## Films that contain zinc: surface energy, work function and band gap

Below are 11 films that contain zinc with their surface energy, work function and band gap. All values were calculated with r2SCAN using VASP 6.6.1.

```
crystal         crystal structure    film  surface energy (J/m²)  work function (eV)  band gap (eV)
Zn2Al7(10-10)               P-31m   8.5 Å                    0.9                3.91            0.0
Zn5Au(10-10)                P-62m   8.2 Å                    1.0                4.01            0.0
ZnAl4Ni(100)                 I422   9.1 Å                    1.2                4.23            0.0
Zn2C(001)                P4_2/mnm   4.9 Å                    1.7                4.47            0.0
ZnNi(110)                  P4/mmm   9.4 Å                    1.9                4.49            0.0
ZnGaCuIr(100)               I-4m2   9.5 Å                    1.6                4.53            0.0
MgZnO2(010)                  Cmmm   3.9 Å                    3.6                4.88            0.0
ZnBe6Ni(11-20)               R-3m   3.7 Å                    1.7                4.97            0.0
MgZnCdO3(100)              P2_1/m  16.4 Å                    2.0                5.00            0.0
Mg3Zn2O5(100)                C2/m  12.9 Å                    2.9                5.06            0.0
MgZn2CdO4(010)               Amm2   7.9 Å                    2.6                5.58            0.0
```

Surface energy and work function tend to rise together in this table. The tendency fails for MgZnO2(010) and MgZnCdO3(100). Although MgZnO2(010) has the higher surface energy (3.6 J/m² against 2.0 J/m²), its work function is smaller (4.88 eV against 5.00 eV). Mean surface energy: 2.8 J/m² for the 4 crystals that contain oxygen, 1.4 J/m² for the rest.